# Calculated volumes per atom of crystals of two elements

We calculated the volumes per atom of 10 crystals of two elements. The method was PBE, and the program was VASP. The mean atomic mass needs no calculation. The formula fixes it.

| crystal | mean atomic mass (u) | volume per atom (Å³) |
|---|---|---|
| TiB2 (P6_3/mmc) | 23.2 | 9.4 |
| SiN (Pnnm) | 21.0 | 12.7 |
| MnS (zinc blende) | 43.5 | 15.6 |
| PbF2 (Pnma) | 81.7 | 16.9 |
| Si4B (I4_1/a) | 24.6 | 17.0 |
| Si4Sn (R-3m) | 46.2 | 20.3 |
| PtBr2 (P4/mmm) | 118.3 | 24.6 |
| CsGe3 (Cu3Au type) | 87.7 | 27.6 |
| Cd2Se3 (Pn-3m) | 92.3 | 28.2 |
| Ge3Sn2 (Pm-3m) | 91.1 | 30.6 |

As a rule, the mean atomic mass is higher where the volume per atom is larger. The rule does not always hold. Compare Ge3Sn2 and PtBr2: volume per atom 30.6 Å³ and 24.6 Å³, mean atomic mass 91.1 u and 118.3 u. Here the crystal with the larger volume per atom has the lower mean atomic mass, against the trend. PBE usually gives volumes slightly larger than measured ones. So its densities are usually slightly too low.